## Calculated bulk modulus and elastic constant C11 of crystals that contain osmium

Listed below are 19 crystals that contain osmium together with their bulk modulus and elastic constant C11, as calculated with PET-OMat-S using UPET.

| crystal | structure | bulk modulus (GPa) | C11 (GPa) |
|---|---|---|---|
| CsOs2S6 | Fd-3m | 63 | 102.44 |
| Y4MgScOs2 | R-3m | 78 | 102.65 |
| Sr2MnOsO6 | P4/mmm | 128 | 214.52 |
| Mn6PtOsN2 | P4/mmm | 131 | 219.92 |
| VOsSb | half-Heusler | 142 | 190.24 |
| Sr2FeOsO6 | P4/mmm | 152 | 246.19 |
| Li2IrOsO6 | R3 | 155 | 260.27 |
| Li2IrOsO6 | R-3 | 164 | 276.64 |
| K2OsMoO6 | P4/mmm | 174 | 352.74 |
| Os4Si3Ge | R3 | 199 | 345.41 |
| LaOs3Si2 | P6/mmm | 203 | 277.12 |
| OsSi | P2_13 | 206 | 233.29 |
| ZrVMnOs | F-43m | 207 | 365.56 |
| MgHfOs2C4 | P4mm | 212 | 286.69 |
| Al2RhOs | Heusler | 213 | 369.99 |
| OsTcO6 | P4/mmm | 217 | 369.58 |
| Ta2VOs | Heusler | 241 | 390.17 |
| Ta2OsW | Heusler | 266 | 460.22 |
| NbOs2 | cubic Laves | 301 | 384.73 |

A crystal with a higher bulk modulus usually also has a higher elastic constant C11, with some exceptions. The comparison of OsSi with Li2IrOsO6 (R-3) departs from the trend: the bulk modulus is 206 GPa for OsSi and 164 GPa for Li2IrOsO6 (R-3), but the elastic constant C11 is 233.29 GPa and 276.64 GPa, so OsSi has the lower value. The highest bulk modulus in the table belongs to NbOs2 (301 GPa), the lowest to CsOs2S6 (63 GPa).